## Crystals that contain magnesium: calculated mean nearest-neighbour distance, band gap and density

Calculations with LDA+U, carried out in Quantum ESPRESSO, provide the mean nearest-neighbour distance, band gap and density of the 11 crystals that contain magnesium listed below.

```json
[
  {"crystal": "MgZn3Se4", "structure": "P3m1", "mean nearest-neighbour distance (Å)": 2.43, "band gap (eV)": 1.461, "density (g/cm³)": 4.9},
  {"crystal": "MgZnO2", "structure": "P4/mmm", "mean nearest-neighbour distance (Å)": 2.10, "band gap (eV)": 2.233, "density (g/cm³)": 5.5},
  {"crystal": "MgZnO2", "structure": "R-3m", "mean nearest-neighbour distance (Å)": 2.09, "band gap (eV)": 3.087, "density (g/cm³)": 5.5},
  {"crystal": "MgZnO2", "structure": "Pmmn", "mean nearest-neighbour distance (Å)": 2.08, "band gap (eV)": 2.918, "density (g/cm³)": 5.5},
  {"crystal": "Mg5HgO6", "structure": "P-6m2", "mean nearest-neighbour distance (Å)": 2.04, "band gap (eV)": 0.000, "density (g/cm³)": 4.8},
  {"crystal": "Mg5CdO6", "structure": "P-6m2", "mean nearest-neighbour distance (Å)": 2.04, "band gap (eV)": 1.727, "density (g/cm³)": 3.9},
  {"crystal": "Mg5ZnO6", "structure": "P-6m2", "mean nearest-neighbour distance (Å)": 1.99, "band gap (eV)": 2.964, "density (g/cm³)": 3.6},
  {"crystal": "MgZnO2", "structure": "P3m1", "mean nearest-neighbour distance (Å)": 1.95, "band gap (eV)": 2.208, "density (g/cm³)": 4.4},
  {"crystal": "MgZn3O4", "structure": "Pm", "mean nearest-neighbour distance (Å)": 1.95, "band gap (eV)": 1.807, "density (g/cm³)": 5.1},
  {"crystal": "MgAl2O4", "structure": "spinel", "mean nearest-neighbour distance (Å)": 1.91, "band gap (eV)": 5.486, "density (g/cm³)": 3.6},
  {"crystal": "Mg2SiO4", "structure": "spinel", "mean nearest-neighbour distance (Å)": 1.77, "band gap (eV)": 5.309, "density (g/cm³)": 3.7}
]
```

As a rule, though not without exceptions, the crystals with the larger mean nearest-neighbour distance are also those with the higher density. The tendency is not followed by MgZn3Se4 and MgZnO2 (Pmmn). Here MgZn3Se4 has the larger mean nearest-neighbour distance, 2.43 Å compared with 2.08 Å, while its density of 4.9 g/cm³ is lower than the value of 5.5 g/cm³ for MgZnO2 (Pmmn).

The results for Mg5CdO6 and MgZn3O4 do not follow the tendency either. Mg5CdO6 shows the larger mean nearest-neighbour distance of the two (2.04 Å compared with 1.95 Å), whereas its density, at 3.9 g/cm³, is lower than the value of 5.1 g/cm³ obtained for MgZn3O4. The mean nearest-neighbour distance ranges from 1.77 Å for Mg2SiO4 to 2.43 Å for MgZn3Se4.